**Table of maximum atomic spin moment and volume per atom for crystals of four elements**

The following table reports calculated maximum atomic spin moment and volume per atom for 9 crystals of four elements. The calculations were made with PBE+U, and VASP 6.6.1 was used throughout. It should be understood that the mean atomic mass follows from the formula and is not a calculated result.

```
crystal,structure,mean atomic mass (u),max. spin moment of an atom (μB),volume per atom (Å³)
LiMnCuO3,C2/m,29,3.80,9.65
LiVCu2F7,C2/c,29,1.88,13.12
FeCoAs2O8,C2,33,4.29,9.82
Zr2NiCu2F14,C2/m,33,1.85,13.93
Ba4Zr3VO12,P4/mmm,53,1.00,14.59
Gd2NiPtO6,P2_1/c,66,6.84,12.06
BaEu2Ir4Si16,I4/mmm,72,6.68,18.43
CsVTlO3,Cmcm,73,1.06,20.90
LiGd2SiGe2,Pnnm,82,6.98,21.03
```

Crystals with a higher mean atomic mass tend, on the whole, to have a larger volume per atom as well. An exception is found in FeCoAs2O8 and LiVCu2F7. The mean atomic mass of FeCoAs2O8 is higher (33 u against 29 u), but its volume per atom, at 9.82 Å³, is smaller than that of LiVCu2F7, at 13.12 Å³.